## Mean nearest-neighbour distance, shear modulus, Debye temperature and formation energy of crystals that contain platinum

The table below lists the mean nearest-neighbour distance, shear modulus, Debye temperature and formation energy of 11 crystals that contain platinum, as calculated with PET-OMat-S in UPET.

| crystal | structure | mean nearest-neighbour distance (Å) | shear modulus (GPa) | elastic Debye temperature (K) | formation energy (eV/atom) |
|---|---|---|---|---|---|
| MnFe2Pt5 | I4/mmm | 2.74 | 79.61 | 303 | -0.2529 |
| NiPtSn2 | P-3m1 | 2.65 | 42.41 | 249 | -0.4363 |
| MnNi2Pt3Ru2 | Cmmm | 2.65 | 95.17 | 353 | 0.0000 |
| Ga2Pt | antifluorite | 2.61 | 19.68 | 178 | -0.5721 |
| Co2Ni3Pd2Pt | Pmm2 | 2.57 | 84.24 | 386 | 0.0036 |
| AlCuPt | Imma | 2.54 | 52.14 | 301 | -0.3688 |
| Fe2Ni4PdPt | Pmm2 | 2.54 | 85.42 | 399 | -0.1083 |
| Mn2Ni9Pt | P4/mmm | 2.52 | 87.06 | 434 | -0.1002 |
| PdPt3Si3Ge | Pm | 2.45 | 56.79 | 300 | -0.5860 |
| CoPd2PtSi4 | Pm | 2.37 | 65.37 | 384 | -0.5622 |
| Fe6NiPtB8 | C2 | 1.98 | 119.23 | 617 | -0.2682 |

A higher formation energy is usually accompanied by a higher shear modulus in this table. An exception is Co2Ni3Pd2Pt compared with Fe6NiPtB8. Its formation energy is higher: 0.0036 eV/atom versus -0.2682 eV/atom. Its shear modulus is lower: 84.24 GPa versus 119.23 GPa. Similarly, whereas NiPtSn2 has a higher formation energy than PdPt3Si3Ge (-0.4363 eV/atom and -0.5860 eV/atom respectively), the shear modulus of NiPtSn2 is lower than that of PdPt3Si3Ge, with values of 42.41 GPa and 56.79 GPa. Although the formation energy of Ga2Pt (-0.5721 eV/atom) is close to that of CoPd2PtSi4 (-0.5622 eV/atom), the two differ markedly in shear modulus, with 19.68 GPa and 65.37 GPa. At the upper end of the range of formation energies stands Co2Ni3Pd2Pt with 0.0036 eV/atom, and at the lower end PdPt3Si3Ge with -0.5860 eV/atom.